### Table of densities for crystals that contain oxygen

Calculations with PBEsol+D3(BJ) in GPAW gave the densities shown here. The table contains 9 crystals that contain oxygen. The mean atomic mass was taken from the formula, not from the calculations.

```
crystal    structure  mean atomic mass (u)  density (g/cm³)
GaInO3           R32                    47             6.94
CaH2O2         P-3m1                    15             2.44
PbO        rock salt                   112            11.01
SrMg2CO         P3m1                    33             3.66
ZnO         P4_2/mnm                    41             5.58
Lu2O3            R3m                    80             9.57
LiO         P6_3/mmc                    11             2.40
GaCuO2      P6_3/mmc                    41             6.26
Al2GaInO6         R3                    33             5.75
```

A higher mean atomic mass tends to go with a higher density. The rule does not hold for every pair. Against the trend, the density of ZnO is lower than that of Al2GaInO6, at 5.58 g/cm³ against 5.75 g/cm³. This holds although the mean atomic mass of ZnO is higher, at 41 u against 33 u. The lower density of ZnO comes from the room its atoms take up. Its volume per atom is 12.12 Å³, against 9.65 Å³ for Al2GaInO6. The heavier atoms of ZnO do not offset this. Density is mass over volume, so this is the entire reason. The density ranges from 2.40 g/cm³ for LiO to 11.01 g/cm³ for PbO.